**Distance to the site's neighbours and change in volume per atom of antimony-doped crystals that contain selenium**

The table lists distance to the site's neighbours and change in volume per atom for 14 antimony-doped crystals that contain selenium. All values were calculated with MACE-MPA-0+D3(BJ) in MACE.

```json
[
  {"crystal": "Cd3TeSeS", "crystal structure": "Cm", "defect": "Sb-doped, cell of 24 atoms", "mean distance to neighbours (Å)": 2.752, "change in volume (%)": -0.275},
  {"crystal": "Ga2TeSe", "crystal structure": "Cm", "defect": "Sb-doped, cell of 36 atoms", "mean distance to neighbours (Å)": 2.645, "change in volume (%)": -0.157},
  {"crystal": "ZrSeS", "crystal structure": "P3m1", "defect": "Sb-doped, cell of 27 atoms", "mean distance to neighbours (Å)": 3.018, "change in volume (%)": 0.065},
  {"crystal": "GaIn3Se3S", "crystal structure": "P3m1", "defect": "Sb-doped, cell of 32 atoms", "mean distance to neighbours (Å)": 2.646, "change in volume (%)": 0.075},
  {"crystal": "W4SeS7", "crystal structure": "P3m1", "defect": "Sb-doped, cell of 48 atoms", "mean distance to neighbours (Å)": 2.760, "change in volume (%)": 0.143},
  {"crystal": "HfSn2SeS5", "crystal structure": "P3m1", "defect": "Sb-doped, cell of 36 atoms", "mean distance to neighbours (Å)": 2.896, "change in volume (%)": 0.173},
  {"crystal": "Cd4Te3Se", "crystal structure": "P-43m", "defect": "Sb-doped, cell of 32 atoms", "mean distance to neighbours (Å)": 2.755, "change in volume (%)": 0.179},
  {"crystal": "MoSe2", "crystal structure": "P6_3/mmc", "defect": "Sb-doped, cell of 24 atoms", "mean distance to neighbours (Å)": 2.741, "change in volume (%)": 0.182},
  {"crystal": "W2Mo2SeS7", "crystal structure": "P3m1", "defect": "Sb-doped, cell of 48 atoms", "mean distance to neighbours (Å)": 2.747, "change in volume (%)": 0.669},
  {"crystal": "Ga2Se3", "crystal structure": "I4_1md", "defect": "Sb-doped, cell of 40 atoms", "mean distance to neighbours (Å)": 2.677, "change in volume (%)": 0.875},
  {"crystal": "Al4CdP4Se", "crystal structure": "R3m", "defect": "Sb-doped, cell of 40 atoms", "mean distance to neighbours (Å)": 2.683, "change in volume (%)": 0.885},
  {"crystal": "WMo3Se5S3", "crystal structure": "P3m1", "defect": "Sb-doped, cell of 36 atoms", "mean distance to neighbours (Å)": 2.734, "change in volume (%)": 1.258},
  {"crystal": "MgZnSe2", "crystal structure": "R3m", "defect": "Sb-doped, cell of 28 atoms", "mean distance to neighbours (Å)": 2.811, "change in volume (%)": 1.335},
  {"crystal": "Ga4TeSe2S", "crystal structure": "P3m1", "defect": "Sb-doped, cell of 32 atoms", "mean distance to neighbours (Å)": 2.602, "change in volume (%)": 1.386}
]
```

The distance to the site's neighbours and the change in volume per atom vary independently of each other in this set, as far as can be seen. With almost equal distance to the site's neighbours, 2.752 Å for Sb-doped Cd3TeSeS and 2.747 Å for Sb-doped W2Mo2SeS7, the two still differ clearly in change in volume per atom (-0.275 % and 0.669 %). Sb-doped Ga4TeSe2S has the largest change in volume per atom in the table, at 1.386 %. Sb-doped Cd3TeSeS has the smallest, at -0.275 %.